## Crystals of space group P4/mmm that contain oxygen: density of states near the Fermi level and volume per atom

Below are the density of states near the Fermi level and volume per atom of 7 crystals of space group P4/mmm that contain oxygen. All values were calculated with SCAN using VASP.

```
crystal    DOS within 0.2 eV of the Fermi level (states/eV per atom)  volume per atom (Å³)
ZnCdO2                                                         0.077                  11.6
SrAuO2                                                         0.109                  15.0
CaCuO2                                                         0.171                  11.6
Ba2HfReO6                                                      0.246                  13.7
TiNbPb2O6                                                      0.250                  12.8
CuScO2                                                         0.293                  10.4
KCu4O3                                                         0.594                  13.3
```

- There is no clear link between volume per atom and density of states near the Fermi level among these crystals.
- Of all entries, KCu4O3 has the highest density of states near the Fermi level, at 0.594 states/eV per atom, and ZnCdO2 the lowest, at 0.077 states/eV per atom.
- The 3 crystals that contain copper have a mean density of states near the Fermi level of 0.353 states/eV per atom, the others one of 0.170 states/eV per atom.